For 9 films with (001) faces, the net spin moment per atom and density of states near the Fermi level have been calculated with LDA, using SIESTA 5.4.2. The results are collected in the table below. All calculations start from structures that had previously been relaxed with PBEsol.

```json
[
  {"crystal": "FeCo(001)", "crystal structure": "Imma", "film": "4.0 Å", "net moment per atom (μB)": 2.2, "DOS within 0.2 eV of the Fermi level (states/eV per atom)": 0.82},
  {"crystal": "Fe2Si(001)", "crystal structure": "I4/mmm", "film": "4.4 Å", "net moment per atom (μB)": 1.3, "DOS within 0.2 eV of the Fermi level (states/eV per atom)": 1.16},
  {"crystal": "CoPt(001)", "crystal structure": "–", "film": "9 Å, Pt at the surface", "net moment per atom (μB)": 1.1, "DOS within 0.2 eV of the Fermi level (states/eV per atom)": 1.33},
  {"crystal": "Co2NiCu2(001)", "crystal structure": "Immm", "film": "6.2 Å", "net moment per atom (μB)": 0.8, "DOS within 0.2 eV of the Fermi level (states/eV per atom)": 1.58},
  {"crystal": "CoPtRh2(001)", "crystal structure": "–", "film": "8 Å, Pt at the surface", "net moment per atom (μB)": 0.6, "DOS within 0.2 eV of the Fermi level (states/eV per atom)": 1.44},
  {"crystal": "NiPd(001)", "crystal structure": "C2/m", "film": "8.6 Å", "net moment per atom (μB)": 0.5, "DOS within 0.2 eV of the Fermi level (states/eV per atom)": 1.59},
  {"crystal": "CoRu3(001)", "crystal structure": "C2/m", "film": "9.1 Å", "net moment per atom (μB)": 0.2, "DOS within 0.2 eV of the Fermi level (states/eV per atom)": 1.59},
  {"crystal": "V4GaS8(001)", "crystal structure": "F-43m", "film": "14.4 Å", "net moment per atom (μB)": 0.1, "DOS within 0.2 eV of the Fermi level (states/eV per atom)": 0.68},
  {"crystal": "CoRuSi2(001)", "crystal structure": "P2_1", "film": "13.7 Å", "net moment per atom (μB)": 0.0, "DOS within 0.2 eV of the Fermi level (states/eV per atom)": 0.59}
]
```

The net spin moment per atom ranges from 0.0 μB for CoRuSi2(001) to 2.2 μB for FeCo(001). Within this set of crystals, the net spin moment per atom gives no reliable indication of the density of states near the Fermi level.